**Formation energy and minimum optical phonon frequency of crystals that contain oxygen**

For 9 crystals that contain oxygen, we calculated formation energy and minimum optical phonon frequency with PBE in the unnamed plane-wave code. The results are in the table.

```
crystal      structure  formation energy (eV/atom)  min. optical phonon at Γ (cm⁻¹)
Li2TiMoO6       P4/mmm                      -2.227                          -317.31
LaCuMo2O6       P4/mmm                      -1.838                           -64.37
Zr2Ge2TeO         P4mm                      -0.977                          -191.05
TaSn2SbO6         I4/m                      -1.566                          -185.62
CaSn2PbO6       P4/mmm                      -1.682                          -131.53
HfTiPb2O6         P4mm                      -2.403                            44.26
Ba3Ti2SnO9      P4/mmm                      -2.778                          -273.88
Ba2NaTa3O10     P4/mmm                      -2.834                          -110.77
Ta2NbO6          P-3m1                      -2.300                          -214.18
```

The highest minimum optical phonon frequency is found for HfTiPb2O6 (44.26 cm⁻¹), the lowest minimum optical phonon frequency for Li2TiMoO6 (-317.31 cm⁻¹). Knowing the minimum optical phonon frequency of a crystal here does not tell much about its formation energy.

Imaginary phonon frequencies appear in the table as negative numbers. Any one of them shows that the structure is not stable as it is.